The table below lists the minimum direct gaps I have calculated so far for 16 crystals of three elements, using r2SCAN+D3(BJ) in VASP. The crystal structures used here had already been relaxed with r2SCAN before I ran these calculations. Mean atomic masses follow from the formulas alone. They are not output of the calculations.

```
crystal          structure  minimum direct gap (eV)  mean atomic mass (u)
Al2SiO5               Cmcm                     6.59                  20.3
KClO3               P2_1/m                     6.01                  24.5
Al5GaN6              P-6m2                     3.22                  24.1
SrSnO3    cubic perovskite                     3.00                  50.9
NaBiS2                R-3m                     1.95                  74.0
AlIn2P3                 Cc                     1.89                  58.3
Al2AsP               P-4m2                     1.81                  40.0
Rb2SnBr6             Fm-3m                     1.68                  85.5
K2SnBr6              Fm-3m                     1.61                  75.1
AlGa2As3              P3m1                     1.24                  65.2
Al3Sb2P               Imm2                     1.18                  59.2
K2SnI6              P4/mnc                     0.93                 106.5
MgZn2Se3             P-3m1                     0.90                  65.3
Cu2SiSe3                Cc                     0.69                  65.3
CuBiS2               I-42d                     0.43                  84.2
K2SnI6               Fm-3m                     0.28                 106.5
```

I see a general tendency for a larger minimum direct gap to go with a lower mean atomic mass. I note an exception in Rb2SnBr6 compared with MgZn2Se3: its minimum direct gap is larger (1.68 eV versus 0.90 eV), while its mean atomic mass is higher (85.5 u versus 65.3 u). I split the table: the mean minimum direct gap is 5.20 eV for the 3 crystals that contain oxygen and 1.37 eV for the remaining ones.